Each row of the table belongs to one of 19 crystals of space group R3m and shows its elastic constant C13 and elastic constant C44, as MACE 0.3.16 calculates them with MACE-MPA-0.

\begin{tabular}{lrr}
\hline
crystal & C13 (GPa) & C44 (GPa) \\
\hline
Li4CdAu2Sn & 24 & 16.7 \\
Ga2In3Sb5 & 25 & 17.3 \\
Ga2In2Sb3P & 25 & 18.4 \\
Zn6CdO7 & 82 & 28.6 \\
Al2In3As2P3 & 41 & 23.8 \\
Ca2MgZn2O5 & 58 & 8.1 \\
LiFe6SiGe3 & 57 & 39.4 \\
Al4AsP2N & 64 & 34.8 \\
ZrHfAl4C5 & 98 & 103.6 \\
Al8Sb4As3P & 39 & 25.4 \\
Cu5Se2S3 & 51 & 16.8 \\
LaInTeO & 25 & 14.4 \\
Rb4ZnAsP & 8 & 3.0 \\
In4CdAs4Se & 31 & 16.1 \\
HfTiTa2Si4 & 99 & 121.1 \\
ZrVC2 & 128 & 46.8 \\
Hf3TiC3N & 140 & 182.1 \\
YCuSeO & 38 & 13.0 \\
Ge4Te3Se & 22 & 16.0 \\
\hline
\end{tabular}

The lowest elastic constant C44 belongs to Rb4ZnAsP (3.0 GPa), the highest elastic constant C44 to Hf3TiC3N (182.1 GPa). The elastic constant C44 and the elastic constant C13 tend to rise together: a higher elastic constant C44 usually comes with a higher elastic constant C13.

Compare Ga2In2Sb3P with Ca2MgZn2O5: the elastic constant C44 is 18.4 GPa for Ga2In2Sb3P and 8.1 GPa for Ca2MgZn2O5, while the elastic constant C13 is 25 GPa and 58 GPa. So the crystal with the higher elastic constant C44 here has the lower elastic constant C13. Li4CdAu2Sn and YCuSeO also break the tendency: Li4CdAu2Sn has the higher elastic constant C44, 16.7 GPa against 13.0 GPa, but its elastic constant C13 of 24 GPa is lower than the 38 GPa of YCuSeO. If we average over the 3 crystals that contain hafnium, we obtain an elastic constant C44 of 135.6 GPa. The remaining crystals give 21.2 GPa.